# Formation energy and band gap for crystals of space group Pnma

Calculations with r2SCAN in GPAW gave the formation energy and band gap shown here. The set covers 15 crystals of space group Pnma. The mean atomic mass was not computed in these runs. It is set by the composition.

```json
[
  {"crystal": "MgTiO3", "mean atomic mass (u)": 24, "formation energy (eV/atom)": -3.144, "band gap (eV)": 2.88},
  {"crystal": "TaNiB2", "mean atomic mass (u)": 65, "formation energy (eV/atom)": -0.662, "band gap (eV)": 0.00},
  {"crystal": "TaSi", "mean atomic mass (u)": 105, "formation energy (eV/atom)": -0.425, "band gap (eV)": 0.00},
  {"crystal": "KTaO3", "mean atomic mass (u)": 54, "formation energy (eV/atom)": -2.637, "band gap (eV)": 2.25},
  {"crystal": "NbTlS3", "mean atomic mass (u)": 79, "formation energy (eV/atom)": -0.950, "band gap (eV)": 0.66},
  {"crystal": "CaCo2O4", "mean atomic mass (u)": 32, "formation energy (eV/atom)": -1.878, "band gap (eV)": 1.19},
  {"crystal": "ZrSi", "mean atomic mass (u)": 60, "formation energy (eV/atom)": -0.992, "band gap (eV)": 0.00},
  {"crystal": "MgInBr3", "mean atomic mass (u)": 76, "formation energy (eV/atom)": -1.448, "band gap (eV)": 2.26},
  {"crystal": "MgGeO3", "mean atomic mass (u)": 29, "formation energy (eV/atom)": -2.252, "band gap (eV)": 3.81},
  {"crystal": "HfO2", "mean atomic mass (u)": 70, "formation energy (eV/atom)": -3.687, "band gap (eV)": 3.95},
  {"crystal": "Nb2C", "mean atomic mass (u)": 66, "formation energy (eV/atom)": -0.643, "band gap (eV)": 0.00},
  {"crystal": "CsKPO3F", "mean atomic mass (u)": 39, "formation energy (eV/atom)": -2.551, "band gap (eV)": 5.50},
  {"crystal": "AgPSe", "mean atomic mass (u)": 73, "formation energy (eV/atom)": -0.077, "band gap (eV)": 0.00},
  {"crystal": "CuPSe", "mean atomic mass (u)": 58, "formation energy (eV/atom)": -0.185, "band gap (eV)": 0.00},
  {"crystal": "SrHfO3", "mean atomic mass (u)": 63, "formation energy (eV/atom)": -3.645, "band gap (eV)": 4.77}
]
```

In most cases, where the formation energy is higher, the band gap is smaller. MgGeO3 goes against this. Its formation energy is higher than that of KTaO3 (-2.252 eV/atom against -2.637 eV/atom). Yet its band gap is larger (3.81 eV against 2.25 eV). Top of the range in formation energy: AgPSe, -0.077 eV/atom. Bottom: HfO2, -3.687 eV/atom. Group 1: the 7 crystals that contain oxygen, mean formation energy -2.828 eV/atom. Group 2: all others, mean formation energy -0.673 eV/atom.